This entry collects densities of states near the Fermi level of 9 crystals of four elements. We calculated everything with rSCAN, using GPAW. The crystal structures were relaxed beforehand with PBE+D3(BJ). The column for mean atomic mass is just taken from the formula, no calculation involved.

```
crystal,DOS within 0.2 eV of the Fermi level (states/eV per atom),mean atomic mass (u)
Ga2B2AsN3 (Pmm2),0.15,34.8
TaBiSe2S2 (Cm),0.21,102.0
TaPbPCl (P3m1),0.33,113.6
ZrHfTiTe6 (R3),0.33,120.4
ReWTeSe3 (P3m1),0.34,122.4
ScSbTe2Se2 (P-6m2),0.61,96.6
ScPTe2Se2 (P-6m2),0.62,81.5
WMoP2Cl2 (P-6m2),0.63,68.8
NbReSe2S2 (P-6m2),0.68,83.5
```

NbReSe2S2 comes out with the highest density of states near the Fermi level, 0.68 states/eV per atom. The lowest density of states near the Fermi level belongs to Ga2B2AsN3, at 0.15 states/eV per atom. Sorting by mean atomic mass leaves the density of states near the Fermi level column without any clear trend.